Crystals of space group Cm: transverse speed of sound and Poisson's ratio

For 12 crystals of space group Cm, the transverse speed of sound and Poisson's ratio were calculated with MACE-MPA-0+D3(BJ) using MACE 0.3.16, and the results are given below. The mean atomic mass is taken from the formula, so it is not an output of the calculations.

| crystal | transverse speed of sound (km/s) | mean atomic mass (u) | Poisson's ratio |
|---|---|---|---|
| CdHgS2 | 1.434 | 94.28 | 0.396 |
| AlIn7N8 | 2.937 | 58.92 | 0.311 |
| Al3Ga2InAs5P | 2.777 | 61.73 | 0.313 |
| Zn3Cd5S8 | 2.027 | 63.42 | 0.365 |
| Al6Sb5P | 2.579 | 66.81 | 0.312 |
| ZrSi2Ge4SnO16 | 4.714 | 33.86 | 0.258 |
| AlGa2InO6 | 3.063 | 37.72 | 0.334 |
| HfGeN2O | 2.618 | 59.03 | 0.278 |
| Cd4Te2SeS | 1.494 | 101.98 | 0.372 |
| TaNbAl2O8 | 3.751 | 37.98 | 0.314 |
| AlGaIn8Sb10 | 1.829 | 111.64 | 0.325 |
| Y2Sc3GaN6 | 4.488 | 38.87 | 0.237 |

As a tendency, the transverse speed of sound decreases as the Poisson's ratio increases, so crystals with a higher Poisson's ratio mostly show a lower transverse speed of sound. AlGa2InO6 goes against this tendency: its Poisson's ratio is higher than that of Al6Sb5P (0.334 against 0.312), yet its transverse speed of sound is higher (3.063 km/s against 2.579 km/s). The Poisson's ratio ranges from 0.237 for Y2Sc3GaN6 to 0.396 for CdHgS2.